# Table of formation energy, elastic constant C13 and elastic constant C44 for crystals of space group P4/mmm

Here we compare 16 crystals of space group P4/mmm. For each one the table gives the formation energy, elastic constant C13 and elastic constant C44. The values come from PET-OMAD-S calculations in UPET.

\begin{tabular}{lrrr}
\hline
crystal & formation energy (eV/atom) & C13 (GPa) & C44 (GPa) \\
\hline
Sc2GaCu & -0.468 & 71 & 66 \\
CaHf2W2S6 & -0.986 & 54 & 35 \\
TiIn & -0.211 & 71 & 84 \\
NbRh & -0.420 & 181 & 96 \\
CuAg & 0.098 & 119 & 68 \\
AlCuAg2 & -0.065 & 108 & 58 \\
Al2CuIr & -0.569 & 149 & 111 \\
K3I2Br & -1.620 & 5 & 3 \\
GaPt6Bi & -0.251 & 167 & 49 \\
Sc6SnB2Sb & -0.672 & 27 & 60 \\
Li2PbAsN & -0.055 & 26 & 18 \\
NaBi & -0.316 & 15 & 11 \\
Ca2AsH & -0.931 & 17 & 22 \\
TiNb2Al & -0.083 & 107 & 42 \\
Al7Sn & 0.071 & 62 & 27 \\
Sc2AlBN4 & -0.834 & 128 & 157 \\
\hline
\end{tabular}

Crystals with a higher elastic constant C44 mostly have a higher elastic constant C13 as well. An exception is TiIn against GaPt6Bi: TiIn has the higher elastic constant C44 of the two (84 GPa against 49 GPa), yet its elastic constant C13 of 71 GPa is lower than that of GaPt6Bi (167 GPa). We see the same break with Sc6SnB2Sb and TiNb2Al. For Sc6SnB2Sb, the elastic constant C44 is 60 GPa and the elastic constant C13 is 27 GPa. For TiNb2Al, the elastic constant C44 is 42 GPa and the elastic constant C13 is 107 GPa. So Sc6SnB2Sb has the higher elastic constant C44, yet its elastic constant C13 is lower.